### Calculated lattice parameter c and volume per atom for crystals of the WC type

The table lists 6 crystals of the WC type with their lattice parameter c and volume per atom. I calculated all values with MACE-MPA-0 in MACE.

```
crystal	c (Å)	volume per atom (Å³)
TiO	2.7241	9.63
ZnCo	4.2157	12.30
CuIr	4.3054	13.36
TiAl	4.6097	16.47
ScNb	5.0818	20.38
ErY	5.6192	31.44
```

I find that the volume per atom and the lattice parameter c put the crystals in precisely the same order.